## Computed elastic constant C33, density and elastic constant C44 for crystals that contain magnesium

This table brings together 10 crystals that contain magnesium and their elastic constant C33, density and elastic constant C44. The numbers come from PET-OMat-S+D3(BJ) calculations run in UPET. We did not calculate the mean atomic mass. It is simply worked out from the chemical formula.

| crystal | structure | mean atomic mass (u) | C33 (GPa) | density (g/cm³) | C44 (GPa) |
|---|---|---|---|---|---|
| MgHgTe2 | R3m | 120.0 | 56.87 | 5.86 | 10 |
| MgZnCd3Te5 | R3m | 106.5 | 67.50 | 5.36 | 10 |
| MgZn2Cd2Te5 | R3m | 101.8 | 74.31 | 5.33 | 12 |
| MgSn2I6 | P-31m | 113.7 | 37.96 | 4.96 | 16 |
| MgI2 | CdI2 type | 92.7 | 24.94 | 4.60 | 6 |
| Mg2SiSnN4 | I-4 | 31.4 | 182.26 | 4.28 | 121 |
| RbMgSb | P4/nmm | 77.2 | 35.55 | 3.90 | 9 |
| Mg2SeS | P-4m2 | 39.9 | 65.32 | 2.76 | 23 |
| MgSiP2 | I-42d | 28.6 | 76.27 | 2.33 | 53 |
| Mg2PCl | R3m | 28.8 | 38.80 | 1.98 | 12 |

- No crystal here goes above the elastic constant C33 of Mg2SiSnN4, which is 182.26 GPa, or below that of MgI2, which is 24.94 GPa.
- The elastic constant C44 and the elastic constant C33 mostly go up together in this table: a higher elastic constant C44 usually comes with a higher elastic constant C33.
- Not all crystals follow this pattern. The elastic constant C44 is higher for MgSn2I6 (16 GPa) than for MgZnCd3Te5 (10 GPa), whereas the elastic constant C33 of MgSn2I6 (37.96 GPa) is lower than that of MgZnCd3Te5 (67.50 GPa).
- Comparing Mg2SeS with MgZn2Cd2Te5 gives a further exception. Although Mg2SeS has the higher elastic constant C44 of the two (23 GPa versus 12 GPa), its elastic constant C33 is lower: 65.32 GPa for Mg2SeS and 74.31 GPa for MgZn2Cd2Te5.